For 10 crystals of three elements, the table gives the density, transverse speed of sound and maximum zone-centre phonon frequency without LO shift calculated with r2SCAN in the unnamed plane-wave code.

| crystal | density (g/cm³) | transverse speed of sound (km/s) | max. phonon at Γ, no LO shift (cm⁻¹) |
|---|---|---|---|
| BaHfZn2 (P4/mmm) | 7.89 | 1.99 | 155 |
| IrWGe2 (Heusler) | 14.85 | 2.01 | 206 |
| SiPbC2 (P3m1) | 7.65 | 3.58 | 805 |
| MgGeN2 (P3m1) | 4.35 | 4.26 | 838 |
| ZnWO3 (C2/m) | 8.74 | 2.37 | 773 |
| ThMoB4 (Cmmm) | 9.03 | 4.62 | 868 |
| Nb3Al2W3 (R32) | 11.25 | 2.81 | 322 |
| Zr3MoN4 (P-6m2) | 7.69 | 4.09 | 592 |
| Ga5AsP4 (I-4) | 4.39 | 3.57 | 389 |
| Ir3Sn2S2 (R-3m) | 11.50 | 2.41 | 440 |

Of all entries, ThMoB4 has the highest transverse speed of sound, at 4.62 km/s, and BaHfZn2 the lowest, at 1.99 km/s. The table shows a tendency for a higher maximum zone-centre phonon frequency without LO shift to go along with a higher transverse speed of sound. Compared with Ga5AsP4, ZnWO3 has the higher maximum zone-centre phonon frequency without LO shift (773 cm⁻¹ against 389 cm⁻¹), yet its transverse speed of sound, at 2.37 km/s against 3.57 km/s, is lower.